## Maximum atomic spin moment, density of states near the Fermi level, transverse speed of sound and degree of spin polarisation near the Fermi level for a set of crystals of space group I4/mmm

For this exercise we took 9 crystals of space group I4/mmm and calculated their maximum atomic spin moment, density of states near the Fermi level, transverse speed of sound and degree of spin polarisation near the Fermi level with PBEsol, using the unnamed code. The results are in the table.

| crystal | max. spin moment of an atom (μB) | DOS within 0.2 eV of the Fermi level (states/eV per atom) | transverse speed of sound (km/s) | degree of spin polarisation (%) |
|---|---|---|---|---|
| MnCo5Ni2 | 2.5 | 1.230 | 3.50 | 19.55 |
| AlFe7 | 2.3 | 1.082 | 3.49 | 13.98 |
| FeCo8 | 2.6 | 1.038 | 3.44 | 69.72 |
| FeCo4Ni4 | 2.6 | 1.021 | 3.45 | 67.28 |
| Al3Fe2 | 0.1 | 0.907 | 4.47 | 21.47 |
| MnFe2Pt5 | 3.6 | 0.884 | 2.41 | 16.74 |
| ThCo2Si2 | 0.5 | 0.748 | 3.07 | 31.90 |
| Zr2VN3 | 0.9 | 0.543 | 4.52 | 34.69 |
| Ba2Fe2Se2OF2 | 3.3 | 0.397 | 2.39 | 55.32 |

The maximum atomic spin moment and the transverse speed of sound tended to move in opposite directions. Crystals whose maximum atomic spin moment was larger mostly had a transverse speed of sound that was lower. The trend did not hold for every pair. MnCo5Ni2 had the larger maximum atomic spin moment (2.5 μB against 0.5 μB), yet its transverse speed of sound (3.50 km/s) was higher than that of ThCo2Si2 (3.07 km/s). Of all the crystals, Zr2VN3 had the highest transverse speed of sound (4.52 km/s), while Ba2Fe2Se2OF2 had the lowest (2.39 km/s).